We calculated the density and mean nearest-neighbour distance of 6 crystals of the CdI2 type that contain selenium with vdW-DF-C09, using SIESTA, and collected the results in the table. You can get the mean atomic mass from the formula alone, without any calculation of the crystal.

\begin{tabular}{lrrr}
\hline
crystal & mean atomic mass (u) & density (g/cm³) & mean nearest-neighbour distance (Å) \\
\hline
PtSe2 & 118 & 9.52 & 2.544 \\
HfSe2 & 112 & 7.64 & 2.669 \\
SnSe2 & 92 & 6.02 & 2.759 \\
GeSe2 & 77 & 5.75 & 2.609 \\
TiSe2 & 69 & 5.44 & 2.550 \\
SiSe2 & 62 & 4.82 & 2.490 \\
\hline
\end{tabular}

Sorted by density, the crystals stand in exactly the same order as sorted by mean atomic mass. A series in which one element moves down its group shows the density increasing at every step: SiSe2 4.82 g/cm³, GeSe2 5.75 g/cm³, SnSe2 6.02 g/cm³.